Listed below are 7 films with (11-20) faces with their work function and density of states near the Fermi level, each worked out in SIESTA with AM05. For the geometry, we relied on structures that had already been relaxed with r2SCAN.

```json
[
  {"crystal": "HfMoN2(11-20)", "crystal structure": "P-6m2", "film": "5.4 Å", "work function (eV)": 3.3, "DOS within 0.2 eV of the Fermi level (states/eV per atom)": 0.250},
  {"crystal": "Al3CuPt(11-20)", "crystal structure": "P3m1", "film": "6.3 Å", "work function (eV)": 4.4, "DOS within 0.2 eV of the Fermi level (states/eV per atom)": 0.327},
  {"crystal": "Ba2N(11-20)", "crystal structure": "R-3m", "film": "9.8 Å", "work function (eV)": 0.4, "DOS within 0.2 eV of the Fermi level (states/eV per atom)": 0.375},
  {"crystal": "TaAlSiC(11-20)", "crystal structure": "R3m", "film": "6.1 Å", "work function (eV)": 3.8, "DOS within 0.2 eV of the Fermi level (states/eV per atom)": 0.425},
  {"crystal": "Nb2CS(11-20)", "crystal structure": "P6_3/mmc", "film": "6.5 Å", "work function (eV)": 3.9, "DOS within 0.2 eV of the Fermi level (states/eV per atom)": 0.711},
  {"crystal": "ScCu2N2Cl(11-20)", "crystal structure": "P-6m2", "film": "9.5 Å", "work function (eV)": 4.5, "DOS within 0.2 eV of the Fermi level (states/eV per atom)": 0.721},
  {"crystal": "Ti2GaC(11-20)", "crystal structure": "P6_3/mmc", "film": "7.6 Å", "work function (eV)": 2.7, "DOS within 0.2 eV of the Fermi level (states/eV per atom)": 0.772}
]
```

Looking down the work function column, the largest value belongs to ScCu2N2Cl(11-20) (4.5 eV) and the smallest to Ba2N(11-20) (0.4 eV). In this table, the density of states near the Fermi level and the work function show no clear relation to each other.